# Calculated density, volume per atom, formation energy and net spin moment per atom of crystals of four elements

Here we look at 7 crystals of four elements. For each one, PBE calculations in Quantum ESPRESSO gave the density, volume per atom, formation energy and net spin moment per atom shown in the table.

\begin{tabular}{lrrrrr}
\hline
crystal & structure & density (g/cm³) & volume per atom (Å³) & formation energy (eV/atom) & net moment per atom (μB) \\
\hline
CrCuGe2O6 & R3 & 5.830 & 10.2 & -1.389 & 0.300 \\
Mn2GaCoN & P4/mmm & 7.818 & 10.7 & -0.253 & 0.547 \\
Ca2VCoO6 & P4/mmm & 4.415 & 10.8 & -2.257 & 0.166 \\
TiV2CrO8 & C2/m & 3.757 & 12.1 & -2.406 & 0.315 \\
FeNiPtW & P4mm & 14.992 & 13.7 & -0.086 & 0.839 \\
La3V3Tl2C2 & P-4m2 & 7.784 & 21.4 & 0.123 & 0.575 \\
MgMn5Se3S3 & P3m1 & 3.597 & 24.3 & -0.601 & 2.083 \\
\hline
\end{tabular}

As a rule, the larger the volume per atom, the larger the net spin moment per atom, though not without exceptions. An exception is Ca2VCoO6: its volume per atom is larger than that of CrCuGe2O6 (10.8 Å³ against 10.2 Å³), yet its net spin moment per atom is smaller (0.166 μB against 0.300 μB). Averaged over the 3 crystals that contain oxygen, the volume per atom is 11.0 Å³. The remaining crystals average 17.5 Å³.